Minimum direct gaps of crystals that contain sulfur

This table holds minimum direct gaps for 10 crystals that contain sulfur. The values come from HSE06+D3(BJ) calculations in the unnamed plane-wave code. Before these calculations, each structure was relaxed with r2SCAN+D3(BJ). Mean atomic masses are taken from the formula and were not calculated.

```
crystal,structure,mean atomic mass (u),minimum direct gap (eV)
H2C7S6,P-1,18.56,2.031
Nb2Sn3S10,C2/m,57.50,0.584
CS2,Pnma,25.38,3.974
HfTiS4,P-3m1,59.10,1.107
H3C4S2NO,P-1,13.20,1.906
Ga2S3,R-3m,47.13,1.447
H2C9S2Br2N2,P-1,21.30,2.068
H2C9S2I2N2,P-1,26.83,2.198
H5C9SClO,P-1,11.57,2.014
HfSnS4,P-3m1,70.91,2.516
```

Knowing the minimum direct gap of a crystal in this table says little about its mean atomic mass.